### Calculated density of states near the Fermi level, mean nearest-neighbour distance, Debye temperature and elastic constant C33 of crystals of space group P6/mmm

Using VASP 6.6.1 with LDA, we calculated the density of states near the Fermi level, mean nearest-neighbour distance, Debye temperature and elastic constant C33 of 8 crystals of space group P6/mmm. Here are the numbers.

\begin{tabular}{lrrrr}
\hline
crystal & DOS within 0.2 eV of the Fermi level (states/eV per atom) & mean nearest-neighbour distance (Å) & elastic Debye temperature (K) & C33 (GPa) \\
\hline
Ti & 1.0 & 2.6341 & 459.2 & 264.7 \\
Zr & 1.0 & 2.9252 & 297.8 & 209.9 \\
BaLi5 & 0.8 & 3.0901 & 171.8 & 18.2 \\
Hf & 0.8 & 2.8793 & 253.7 & 262.6 \\
In2Ni3Au & 0.8 & 2.5515 & 286.1 & 239.5 \\
NbB2 & 0.3 & 1.9902 & 901.8 & 488.3 \\
AlB2 & 0.1 & 1.9344 & 1092.8 & 426.1 \\
HfB2 & 0.1 & 2.0228 & 734.0 & 497.0 \\
\hline
\end{tabular}

The mean nearest-neighbour distance and the Debye temperature mostly move in opposite directions here. A crystal with a larger mean nearest-neighbour distance usually has a lower Debye temperature. One exception is Ti compared with In2Ni3Au: Ti has the larger mean nearest-neighbour distance of the two (2.6341 Å against 2.5515 Å), yet its Debye temperature is higher (459.2 K against 286.1 K). The 3 crystals that contain boron have a mean Debye temperature of 909.5 K, compared with 293.7 K for the others.